### Data set: density of states near the Fermi level, degree of spin polarisation near the Fermi level and maximum atomic spin moment of crystals that contain barium

We calculate the density of states near the Fermi level, degree of spin polarisation near the Fermi level and maximum atomic spin moment of 11 crystals that contain barium with PBE, running CP2K 2026.2, and collect the results in this table. The formula alone fixes the mean atomic mass, so this column is not a calculated result.

| crystal | structure | DOS within 0.2 eV of the Fermi level (states/eV per atom) | degree of spin polarisation (%) | mean atomic mass (u) | max. spin moment of an atom (μB) |
|---|---|---|---|---|---|
| Ba2HfCrO6 | P4/mmm | 0.394 | 100.0 | 60 | 2.17 |
| BaSrHfRuO6 | F-43m | 0.271 | 97.8 | 60 | 1.45 |
| BaSrCrBiO6 | F-43m | 0.572 | 89.8 | 58 | 1.32 |
| Ba2TiRuO6 | Fm-3m | 0.244 | 88.7 | 52 | 1.40 |
| Ba2VSbO6 | P4/mmm | 0.275 | 81.6 | 54 | 1.52 |
| Ba2ZrVS6 | P-3m1 | 0.367 | 60.8 | 61 | 0.78 |
| Ba2NbFeO6 | P4/mmm | 0.214 | 56.0 | 52 | 3.80 |
| BaCo2As2 | I4/mmm | 0.708 | 30.0 | 81 | 0.53 |
| BaMn2As2 | I4/mmm | 0.663 | 20.5 | 79 | 2.44 |
| Ba2RuO4 | I4/mmm | 0.476 | 13.1 | 63 | 1.13 |
| BaMnBiP | I4/mmm | 0.573 | 8.1 | 108 | 3.95 |

- BaCo2As2 has the highest density of states near the Fermi level in the table, at 0.708 states/eV per atom, and Ba2NbFeO6 has the lowest, at 0.214 states/eV per atom.
- As a rule, though not without exceptions, the density of states near the Fermi level is higher where the mean atomic mass is higher.
- Compare Ba2ZrVS6 with BaSrCrBiO6: Ba2ZrVS6 has a higher mean atomic mass (61 u against 58 u), and still its density of states near the Fermi level is lower (0.367 states/eV per atom against 0.572 states/eV per atom).
- The 7 crystals that contain oxygen have a mean density of states near the Fermi level of 0.349 states/eV per atom. The others average 0.578 states/eV per atom.